## Crystals that contain tin: calculated volume per atom and band gap

For 15 crystals that contain tin, the volume per atom and band gap given below were calculated with PBE+D3(BJ) using VASP 6.6.1.

| crystal | structure | volume per atom (Å³) | band gap (eV) |
|---|---|---|---|
| CsSnI3 | cubic perovskite | 47.32 | 0.25 |
| Sn5Se4S6 | P1 | 23.82 | 0.89 |
| CoSn | P6/mmm | 16.59 | 0.00 |
| Cu2ZnSnS4 | I-4 | 19.65 | 0.18 |
| Sn5Se8S2 | Cm | 25.11 | 0.66 |
| Sn8HSe8 | F-43m | 24.89 | 0.00 |
| SnPb3O4 | Pmm2 | 19.53 | 0.80 |
| SnTe | P4/mmm | 28.00 | 0.00 |
| SnSe | P2_1/m | 28.54 | 0.42 |
| SnO2 | P-3m1 | 13.66 | 1.86 |
| SnS | Pnma | 23.70 | 0.85 |
| SnO | CsCl type | 14.91 | 0.00 |
| Sn8Se7 | P1 | 27.45 | 1.10 |
| SnSe | I4/mmm | 26.63 | 0.70 |
| SnSe2 | P6_3mc | 25.52 | 0.16 |

In this table, the volume per atom and the band gap show no clear relation.